Density of states near the Fermi level, maximum zone-centre phonon frequency without LO shift and Fermi velocity for crystals of space group P6/mmm

The values in the table are not measured but calculated: density of states near the Fermi level, maximum zone-centre phonon frequency without LO shift and Fermi velocity for 11 crystals of space group P6/mmm, obtained with PBEsol in the unnamed code. Keep in mind that the mean atomic mass needs no calculation of this kind, since the formula alone fixes it.

```json
[
  {"crystal": "LaZn2", "DOS within 0.2 eV of the Fermi level (states/eV per atom)": 0.83, "max. phonon at Γ, no LO shift (cm⁻¹)": 167.7, "mean Fermi velocity (×10⁵ m/s)": 4.042, "mean atomic mass (u)": 89.89},
  {"crystal": "NbAu2", "DOS within 0.2 eV of the Fermi level (states/eV per atom)": 0.31, "max. phonon at Γ, no LO shift (cm⁻¹)": 176.7, "mean Fermi velocity (×10⁵ m/s)": 6.230, "mean atomic mass (u)": 162.28},
  {"crystal": "NaAu2", "DOS within 0.2 eV of the Fermi level (states/eV per atom)": 0.25, "max. phonon at Γ, no LO shift (cm⁻¹)": 184.2, "mean Fermi velocity (×10⁵ m/s)": 12.695, "mean atomic mass (u)": 138.98},
  {"crystal": "TiP2", "DOS within 0.2 eV of the Fermi level (states/eV per atom)": 0.78, "max. phonon at Γ, no LO shift (cm⁻¹)": 248.0, "mean Fermi velocity (×10⁵ m/s)": 5.136, "mean atomic mass (u)": 36.60},
  {"crystal": "TiCu2", "DOS within 0.2 eV of the Fermi level (states/eV per atom)": 0.70, "max. phonon at Γ, no LO shift (cm⁻¹)": 248.9, "mean Fermi velocity (×10⁵ m/s)": 4.098, "mean atomic mass (u)": 58.32},
  {"crystal": "TaCu2", "DOS within 0.2 eV of the Fermi level (states/eV per atom)": 0.34, "max. phonon at Γ, no LO shift (cm⁻¹)": 259.8, "mean Fermi velocity (×10⁵ m/s)": 5.274, "mean atomic mass (u)": 102.68},
  {"crystal": "LaAl2", "DOS within 0.2 eV of the Fermi level (states/eV per atom)": 0.56, "max. phonon at Γ, no LO shift (cm⁻¹)": 334.2, "mean Fermi velocity (×10⁵ m/s)": 4.579, "mean atomic mass (u)": 64.29},
  {"crystal": "YB2", "DOS within 0.2 eV of the Fermi level (states/eV per atom)": 0.33, "max. phonon at Γ, no LO shift (cm⁻¹)": 624.2, "mean Fermi velocity (×10⁵ m/s)": 5.992, "mean atomic mass (u)": 36.84},
  {"crystal": "MoB2", "DOS within 0.2 eV of the Fermi level (states/eV per atom)": 0.49, "max. phonon at Γ, no LO shift (cm⁻¹)": 865.5, "mean Fermi velocity (×10⁵ m/s)": 6.501, "mean atomic mass (u)": 39.19},
  {"crystal": "VB2", "DOS within 0.2 eV of the Fermi level (states/eV per atom)": 0.39, "max. phonon at Γ, no LO shift (cm⁻¹)": 945.1, "mean Fermi velocity (×10⁵ m/s)": 5.034, "mean atomic mass (u)": 24.19},
  {"crystal": "TiC2", "DOS within 0.2 eV of the Fermi level (states/eV per atom)": 0.34, "max. phonon at Γ, no LO shift (cm⁻¹)": 1135.9, "mean Fermi velocity (×10⁵ m/s)": 5.017, "mean atomic mass (u)": 23.96}
]
```

Looking down the maximum zone-centre phonon frequency without LO shift column, the largest value belongs to TiC2 (1135.9 cm⁻¹) and the smallest to LaZn2 (167.7 cm⁻¹). Here the maximum zone-centre phonon frequency without LO shift and the mean atomic mass tend to move in opposite directions.

A case that runs against it is LaAl2, whose maximum zone-centre phonon frequency without LO shift of 334.2 cm⁻¹ exceeds the 248.0 cm⁻¹ of TiP2, while its mean atomic mass of 64.29 u is higher than the value for TiP2, 36.60 u. Of the crystals in the table, 3 contain boron. Their mean maximum zone-centre phonon frequency without LO shift is 811.6 cm⁻¹, compared with 344.4 cm⁻¹ for all the others.